### Bulk modulus, Poisson's ratio, volume per atom and elastic constant C44 for crystals that contain thorium

Below are the bulk modulus, Poisson's ratio, volume per atom and elastic constant C44 of 10 crystals that contain thorium, each obtained from an r2SCAN calculation in VASP 6.6.1.

```
crystal     structure  bulk modulus (GPa)  Poisson's ratio  volume per atom (Å³)  C44 (GPa)
ThIr2     cubic Laves               218.0           0.3357                18.911        100
ThOs2Ge2       I4/mmm               179.9           0.2985                18.407         82
ThSn3      Cu3Au type                73.8           0.3210                26.696         40
ThS         rock salt               123.1           0.3534                23.424         12
ThBiTe         P4/nmm                69.8           0.3124                31.543         30
ThPb3      Cu3Au type                64.0           0.3657                29.354         28
ThC         rock salt               139.2           0.2632                19.286         86
ThNCl          P4/nmm                90.0           0.2867                19.522         30
ThPb2          P4/nmm                64.7           0.3866                31.258          3
ThAs        CsCl type               102.0           0.3425                24.331         29
```

For ThIr2 the elastic constant C44 is 100 GPa, the highest elastic constant C44 listed. For ThPb2 it is 3 GPa, the lowest elastic constant C44 listed. A higher elastic constant C44 mostly goes with a lower Poisson's ratio in this table. One case against the trend: for ThIr2 the elastic constant C44 is 100 GPa and the Poisson's ratio is 0.3357, for ThNCl the elastic constant C44 is 30 GPa and the Poisson's ratio is 0.2867. The higher elastic constant C44 here comes with the higher Poisson's ratio.